# Calculated volume per atom, density and formation energy for crystals of space group Im-3m that contain tungsten

The following volume per atom, density and formation energy of 7 crystals of space group Im-3m that contain tungsten were calculated with VASP at the PBEsol level. The mean atomic mass needs no calculation of the crystal and is derived from the formula alone.

\begin{tabular}{lrrrr}
\hline
crystal & volume per atom (Å³) & density (g/cm³) & formation energy (eV/atom) & mean atomic mass (u) \\
\hline
RuW7 & 15.46 & 18.63 & 0.087 & 173 \\
CoW7 & 15.17 & 18.41 & 0.118 & 168 \\
W3Sb7 & 21.86 & 10.66 & 0.133 & 140 \\
WMo7 & 15.39 & 11.54 & -0.008 & 107 \\
Fe7W & 11.46 & 10.41 & 0.023 & 72 \\
K3W4O12 & 12.44 & 7.34 & -2.260 & 55 \\
Na3W4O12 & 12.13 & 7.18 & -2.235 & 52 \\
\hline
\end{tabular}

A higher mean atomic mass generally goes with a higher density across these crystals. Compare W3Sb7 with WMo7: the mean atomic mass is 140 u against 107 u, while the density is 10.66 g/cm³ against 11.54 g/cm³, so the density of W3Sb7 is lower despite its higher mean atomic mass. W3Sb7 has heavier atoms than WMo7, yet it is less dense. Its volume per atom of 21.86 Å³, against 15.39 Å³ for WMo7, explains this, because density is mean atomic mass divided by volume per atom.